The table lists minimum direct gap and mean nearest-neighbour distance for 17 crystals that contain germanium, calculated with r2SCAN in VASP 6.6.1. The mean atomic mass is not a calculated result. It follows from the formula.

```
crystal	mean atomic mass (u)	minimum direct gap (eV)	mean nearest-neighbour distance (Å)
Si5Ge7N16 (P1)	31.18	3.875	1.7559
GeSnO4 (P321)	42.56	2.918	1.8153
Zr3GeO8 (Cmmm)	39.52	2.877	1.9902
TiGeO4 (P-4m2)	30.75	2.757	1.8452
Zr3Ge3N8 (R3)	43.12	2.701	1.8922
WGeO4 (R-3m)	53.41	2.507	1.7685
Zr3SiGe2N8 (Pm)	39.93	2.434	1.8763
HfGeSn2O8 (Pmmm)	51.38	1.965	1.9982
Ge3Sn3N8 (P-6)	49.01	1.163	1.8959
Ge3Sn3N8 (R-3m)	49.01	0.912	1.9765
Ge4PbTe2Se3 (R3m)	98.98	0.786	2.7684
Ge4SnTe2S3 (R3m)	76.06	0.706	2.6748
SiGe (Ama2)	50.36	0.675	2.3784
Si14GeSn (P-4m2)	36.53	0.500	2.3739
SiGe7 (Amm2)	67.06	0.471	2.4304
ZnCu2GeSe2S2 (C2)	60.90	0.440	2.3089
SiGe5 (P-3m1)	65.21	0.222	2.4259
```

Sorting by minimum direct gap roughly reverses the order by mean nearest-neighbour distance: the larger the minimum direct gap, the smaller the mean nearest-neighbour distance, on the whole. Compare Ge4PbTe2Se3 with ZnCu2GeSe2S2: the minimum direct gap of Ge4PbTe2Se3 is larger at 0.786 eV (against 0.440 eV), but its mean nearest-neighbour distance of 2.7684 Å is larger than the 2.3089 Å of ZnCu2GeSe2S2. The minimum direct gap is largest for Si5Ge7N16, at 3.875 eV, and smallest for SiGe5, at 0.222 eV. Averaged over the 5 crystals that contain oxygen, the minimum direct gap is 2.605 eV. The others average 1.240 eV.